## Calculated electron affinity, ionisation energy and minimum direct gap for films with (010) faces

For 13 films with (010) faces, the electron affinity, ionisation energy and minimum direct gap were computed at the PBE level with CP2K 2026.2. The values are given in the table. The calculations were carried out on structures relaxed with r2SCAN.

| crystal | crystal structure | film | electron affinity (eV) | ionisation energy (eV) | minimum direct gap (eV) |
|---|---|---|---|---|---|
| NaHO(010) | P2_1/m | 10.1 Å | 1.4 | 4.007 | 2.758 |
| BaCSNCl(010) | P2_1/m | 9.3 Å | 1.7 | 5.719 | 4.093 |
| YNbO4(010) | Imm2 | 6.6 Å | 2.7 | 6.650 | 4.050 |
| PbSO3(010) | P2_1/m | 5.3 Å | 2.7 | 6.114 | 3.466 |
| ScInN2(010) | Pmmn | 4.6 Å | 2.8 | 4.048 | 1.756 |
| Ga2InAs3(010) | Cmc2_1 | 3.5 Å | 3.6 | 5.237 | 1.792 |
| Ta2O5(010) | Cmmm | 6.5 Å | 3.7 | 5.584 | 3.061 |
| ZnCdTe2(010) | Cm | 11.1 Å | 3.7 | 5.180 | 1.479 |
| YGaIn2N4(010) | Cm | 8.9 Å | 3.7 | 4.368 | 0.664 |
| Al3Ga3Sb2As4(010) | Cm | 18.8 Å | 4.1 | 4.674 | 0.727 |
| NbVO5(010) | Cm | 5.5 Å | 4.9 | 6.700 | 1.941 |
| Au2O3(010) | Fdd2 | 12.8 Å | 6.3 | 6.576 | 0.329 |
| TiGeO4(010) | Cmmm | 13.0 Å | 6.3 | 7.673 | 1.323 |

The electron affinity tended to fall as the minimum direct gap rose. One deviation concerned Ta2O5(010) and ScInN2(010). Although Ta2O5(010) had the larger minimum direct gap, with 3.061 eV against 1.756 eV, its electron affinity (3.7 eV) was larger than that of ScInN2(010) (2.8 eV). The trend was likewise not followed by NbVO5(010) relative to ZnCdTe2(010). The minimum direct gap was 1.941 eV for NbVO5(010) and 1.479 eV for ZnCdTe2(010), while the electron affinity was 4.9 eV for NbVO5(010) and 3.7 eV for ZnCdTe2(010), so a larger minimum direct gap was paired with an electron affinity that was larger.